Calculated surface energy and mean nearest-neighbour distance of films that contain potassium

Listed are 10 films that contain potassium and their surface energy and mean nearest-neighbour distance. The calculations used PET-OMat-S and were carried out in UPET 0.3.1.

```
crystal,crystal structure,film,surface energy (J/m²),mean nearest-neighbour distance (Å)
KIO4(001),I4_1/a,9.7 Å,0.1,1.9782
KInS2(11-20),R-3m,3.9 Å,0.1,2.6909
KMgBi(100),P4/nmm,7.3 Å,0.4,3.1620
KNa2Cl3(010),Immm,11.8 Å,0.1,2.8892
KNaCl2(11-20),R-3m,10.6 Å,0.2,2.8549
K2TaAgS4(010),Fddd,16.9 Å,0.2,2.5617
KLi2PS4(100),I-42m,9.8 Å,0.2,2.3047
K2NaCl3(110),I4/mmm,12.4 Å,0.1,2.9329
KMgNiIO6(11-20),P312,10.4 Å,1.0,2.0178
K2PtBr6(111),Fm-3m,18.3 Å,0.0,2.7484
```

Among these crystals, KMgBi(100) has the largest mean nearest-neighbour distance (3.1620 Å) and KIO4(001) the smallest mean nearest-neighbour distance (1.9782 Å). Between the mean nearest-neighbour distance and the surface energy, this table shows no clear connection.